**Point defects in crystals that contain tin: change in volume per atom and distance to the site's neighbours**

The table below lists the change in volume per atom and distance to the site's neighbours of 13 point defects in crystals that contain tin, all calculated with PBEsol in the unnamed plane-wave code.

| crystal | crystal structure | defect | change in volume (%) | mean distance to neighbours (Å) |
|---|---|---|---|---|
| ThPtSn | half-Heusler | Hf-doped, cell of 24 atoms | −2.16 | 2.7464 |
| Sn3Te2S | P-3m1 | As-doped, cell of 24 atoms | −1.77 | 2.9422 |
| Cu2HgSnTe4 | I-42m | Li-doped, cell of 40 atoms | −1.20 | 2.7127 |
| Ge2SnPb | Pmm2 | 25% In | −1.12 | 2.7630 |
| IrSn2 | fluorite | 6.25% Ge | −1.12 | 2.6763 |
| AuSn | NiAs type | Pd-doped, cell of 32 atoms | −0.87 | 2.7734 |
| Au5Sn | R32 | Ir-doped, cell of 24 atoms | −0.86 | 2.8939 |
| SnPb3Se4 | Pm-3m | 6.25% Cl | 0.29 | 3.1121 |
| CuAuSn2 | P-6m2 | Pb-doped, cell of 32 atoms | 0.63 | 2.9160 |
| Si3Ge2SnC2 | P3m1 | Sb-doped, cell of 32 atoms | 0.72 | 2.2093 |
| Cu2HgSnSe4 | I-42m | Bi-doped, cell of 40 atoms | 0.80 | 2.7788 |
| CdSnAs2 | P-4m2 | Bi-doped, cell of 32 atoms | 1.77 | 2.8653 |
| Si3Ge4Sn | I2_12_12_1 | Sb-doped, cell of 32 atoms | 2.41 | 2.6391 |

Of the crystals in the table, Sb-doped Si3Ge4Sn has the largest change in volume per atom, at 2.41 %, and Hf-doped ThPtSn has the smallest, at −2.16 %. If you compare the distance to the site's neighbours with the change in volume per atom, you will not find any clear pattern here.